### Calculated mean nearest-neighbour distance, minimum optical phonon frequency and maximum zone-centre phonon frequency without LO shift for crystals that contain zirconium

This memo covers 15 crystals that contain zirconium. For each, mean nearest-neighbour distance, minimum optical phonon frequency and maximum zone-centre phonon frequency without LO shift were calculated with SevenNet-0+D3(BJ), using SevenNet.

```
crystal        structure  mean nearest-neighbour distance (Å)  min. optical phonon at Γ (cm⁻¹)  max. phonon at Γ, no LO shift (cm⁻¹)
ZrSe2          CdI2 type                                 2.69                           120.19                                 245.6
ZrHf2Se6           P-3m1                                 2.68                            18.75                                 247.6
ZrPdGe      half-Heusler                                 2.64                           168.74                                 178.2
Ba3ZrPb2O9         P-3m1                                 2.30                           -80.61                                 701.5
Sr2ZrHfO6           Pmm2                                 2.19                            43.94                                 783.5
ZrTiPb2O6         P4/mmm                                 2.16                          -211.99                                 735.8
SrZr2PbO6           Amm2                                 2.14                           -54.15                                 743.2
MgSc2ZrO6         P4/mmm                                 2.14                          -277.50                                 803.4
CaSc2ZrO6         P4/mmm                                 2.13                          -292.66                                 810.2
ZrSnPb2O6             Cm                                 2.12                           -84.51                                 758.1
Sc2ZrHfO7         Cmc2_1                                 2.03                          -173.28                                 816.0
ZrCuMoO6          P4_2nm                                 1.97                           -69.81                                 762.2
Zr2SiSnO8           Cmm2                                 1.93                            86.23                                 791.4
ZrHfGe2O8            I-4                                 1.85                           131.36                                 740.1
ZrSi2GeO8            I-4                                 1.72                           -71.42                                 885.7
```

Sorting by maximum zone-centre phonon frequency without LO shift roughly reverses the order by mean nearest-neighbour distance. A higher maximum zone-centre phonon frequency without LO shift mostly means a smaller mean nearest-neighbour distance. Compare MgSc2ZrO6 and ZrHfGe2O8. Maximum zone-centre phonon frequency without LO shift: 803.4 cm⁻¹ and 740.1 cm⁻¹. Mean nearest-neighbour distance: 2.14 Å and 1.85 Å. So MgSc2ZrO6 has the higher maximum zone-centre phonon frequency without LO shift but the larger mean nearest-neighbour distance. ZrSe2 has the largest mean nearest-neighbour distance in the table, at 2.69 Å. ZrSi2GeO8 has the smallest, at 1.72 Å. Read negative values as imaginary frequencies. Any such value means this form of the structure is not stable. Some of these crystals exist only on paper. Calculations like these do not show which ones can be made.